For 6 crystals that contain tin, the band gap and effective electron mass were calculated with r2SCAN+D3(BJ) using VASP, and the results are given below. The crystal structures had been relaxed with PBE before these calculations. The mean atomic mass was not calculated with the method above. It follows from the chemical formula.

| crystal | structure | mean atomic mass (u) | band gap (eV) | electron mass (mₑ) |
|---|---|---|---|---|
| ZnAl6SnN8 | Pm | 28.6 | 2.718 | 0.28 |
| SiGe2SnO8 | P1 | 35.0 | 3.532 | 0.54 |
| SiGeSn2O8 | P2/m | 38.8 | 1.849 | 0.24 |
| MgCdSn2O6 | R3 | 47.0 | 2.178 | 0.24 |
| SnO2 | I-4 | 50.2 | 2.735 | 0.52 |
| KLaSn2O6 | P4/mmm | 51.1 | 1.730 | 0.22 |

The effective electron mass ranges from 0.22 mₑ for KLaSn2O6 to 0.54 mₑ for SiGe2SnO8. As a tendency, the effective electron mass increases with the band gap, so crystals with a larger band gap mostly show a larger effective electron mass. Although ZnAl6SnN8 and SnO2 are close in band gap (2.718 eV against 2.735 eV), their effective electron masses are clearly apart: 0.28 mₑ for ZnAl6SnN8 and 0.52 mₑ for SnO2.